**Point defects in crystals that contain lanthanum: calculated maximum atomic spin moment and maximum gap near the Fermi level**

For 7 point defects in crystals that contain lanthanum, the maximum atomic spin moment and maximum gap near the Fermi level were calculated with r2SCAN, using the unnamed plane-wave code. The results are given in the following table. The calculations used structures that had previously been relaxed with PBE.

```
crystal    crystal structure                                               defect  max. spin moment of an atom (μB)  max. gap near the Fermi level (eV)
LaSc2GaO6                 R3           Sc vacancy (site 2 of 2), cell of 39 atoms                             0.372                                 4.4
LaYTa2O8                  C2                           Zr-doped, cell of 48 atoms                             0.344                                 4.1
LaYAl2O6                Imm2                           Hg-doped, cell of 40 atoms                             0.225                                 3.8
LaGd3O6                   Pm           Gd vacancy (site 2 of 3), cell of 29 atoms                             6.835                                 3.7
La2Ti2O7               Fd-3m                           Ce-doped, cell of 44 atoms                             0.862                                 3.0
La2O3                  P-3m1                                              5.56% P                             0.451                                 2.6
LaSc3N4                 Cmmm  N vacancy (next to 2 La and 4 Sc), cell of 31 atoms                             0.037                                 0.6
```

The maximum gap near the Fermi level did not follow the maximum atomic spin moment in any recognizable way among these crystals. The maximum atomic spin moment ranged from 0.037 μB for the N vacancy in LaSc3N4 to 6.835 μB for the Gd vacancy in LaGd3O6.